**Table of minimum optical phonon frequencies for crystals that contain zinc**

The table below lists minimum optical phonon frequencies for 18 crystals that contain zinc. These are calculated values, obtained with HSE06 using the unnamed code. Keep in mind that the average atomic mass is simply worked out from the formula and involves no calculation of the crystal.

| crystal | min. optical phonon at Γ (cm⁻¹) | mean atomic mass (u) |
|---|---|---|
| ScZnAu6 (P4/mmm) | 47 | 162 |
| ZnTlAsSe (R3m) | 41 | 106 |
| Y3Zn2Au (P4/mmm) | 64 | 99 |
| Zn2GaCuTe4 (I-42m) | 58 | 97 |
| V2Zn5Pt (C222) | 12 | 78 |
| Y3Zn2Cu (P4/mmm) | 75 | 77 |
| ZnWN2 (P6_3/mmc) | 56 | 69 |
| ZnAg2SiSe2S2 (C2) | 48 | 66 |
| Zn2AlCu5 (I4/mmm) | 125 | 59 |
| V2Zn5Al (C222) | 74 | 57 |
| Zn2InCuS4 (I-42m) | 83 | 55 |
| ZnCdO2 (P4/mmm) | -107 | 52 |
| Zn2SiSnP4 (I-4) | 96 | 50 |
| Zn2GeSnO6 (R3) | 115 | 42 |
| ZnGa2O4 (spinel) | 135 | 38 |
| ZrTiZn2O6 (R3) | 105 | 37 |
| TiZn2GeO6 (R3) | 111 | 35 |
| ZnO2 (Pa-3) | 135 | 32 |

The mean atomic mass and the minimum optical phonon frequency broadly run in opposite directions here. A higher mean atomic mass usually means a lower minimum optical phonon frequency, though not in every case. Y3Zn2Au goes against this. Its mean atomic mass is higher than that of ZnCdO2 (99 u against 52 u), yet its minimum optical phonon frequency is higher (64 cm⁻¹ against -107 cm⁻¹).

In the table of phonon frequencies, a negative value stands for an imaginary frequency. When one appears, the structure is not stable in this form.